**Computed distance to the site's neighbours and change in volume per atom for point defects in crystals that contain sulfur**

Here are the distance to the site's neighbours and change in volume per atom of 10 point defects in crystals that contain sulfur, as obtained from r2SCAN+D3(BJ) calculations with VASP 6.6.1.

| crystal | crystal structure | defect | mean distance to neighbours (Å) | change in volume (%) |
|---|---|---|---|---|
| Ga2In2Se3S | P3m1 | Zn-doped, cell of 32 atoms | 2.42 | -2.5 |
| Mo2SeS3 | P2_1/m | Br-doped, cell of 24 atoms | 2.65 | 0.5 |
| WS2 | P6_3/mmc | Co-doped, cell of 24 atoms | 2.37 | -0.1 |
| Hf2Se3S | P3m1 | V-doped, cell of 24 atoms | 2.52 | -2.4 |
| TiSnS4 | P-3m1 | In-doped, cell of 24 atoms | 2.59 | 0.8 |
| TiSeS | P-3m1 | Cl-doped, cell of 24 atoms | 2.55 | 0.7 |
| W2TeSe2S | P3m1 | 12.5% P | 2.37 | -0.9 |
| Pd3P2S8 | P-3m1 | Si-doped, cell of 26 atoms | 2.13 | -1.8 |
| WSeS | P3m1 | Cl-doped, cell of 36 atoms | 2.56 | 0.4 |
| TiS2 | CdI2 type | Ta-doped, cell of 27 atoms | 2.44 | 0.3 |

There is a tendency for the distance to the site's neighbours to be larger where the change in volume per atom is larger. An exception to this is Co-doped WS2 compared with V-doped Hf2Se3S. Its change in volume per atom is larger (-0.1 % against -2.4 %), and still its distance to the site's neighbours (2.37 Å) is smaller than that of V-doped Hf2Se3S (2.52 Å). Of all entries, Br-doped Mo2SeS3 has the largest distance to the site's neighbours (2.65 Å), while the distance to the site's neighbours of Si-doped Pd3P2S8 is smallest (2.13 Å).